For each of 11 crystals that contain indium, the band gap and effective electron mass were calculated with PBEsol in VASP 6.6.1 and entered in the table below.

```
crystal              band gap (eV)  electron mass (mₑ)
Ga5InAs4P2 (R3)              0.432                0.06
ScIn5N6 (P31m)               0.668                0.12
SrLiAl2InP4 (P-42m)          0.906                0.13
BaHfIn2O6 (P4/mmm)           0.948                0.44
In4CO4 (Cmc2_1)              1.101                0.16
Ga3In2P5 (C2)                1.222                0.09
Al5In2N7 (I-4m2)             1.707                0.24
AlGaIn2O6 (P-6m2)            1.786                0.23
Al2InN3 (Cc)                 2.029                0.23
Lu3Ga4InO12 (R3)             2.678                0.29
CsInCl4 (P4_2/nmc)           3.767                0.60
```

The largest band gap belongs to CsInCl4 (3.767 eV) and the smallest to Ga5InAs4P2 (0.432 eV). The effective electron mass and the band gap broadly go together: crystals whose effective electron mass is larger mostly have a larger band gap. BaHfIn2O6 and AlGaIn2O6 do not fit the pattern. With 0.44 mₑ, BaHfIn2O6 has a larger effective electron mass than AlGaIn2O6 with 0.23 mₑ, yet the band gap of BaHfIn2O6 (0.948 eV) is smaller than that of AlGaIn2O6 (1.786 eV). Averaged over the 3 crystals that contain phosphorus, the band gap is 0.853 eV, against 1.835 eV for the others.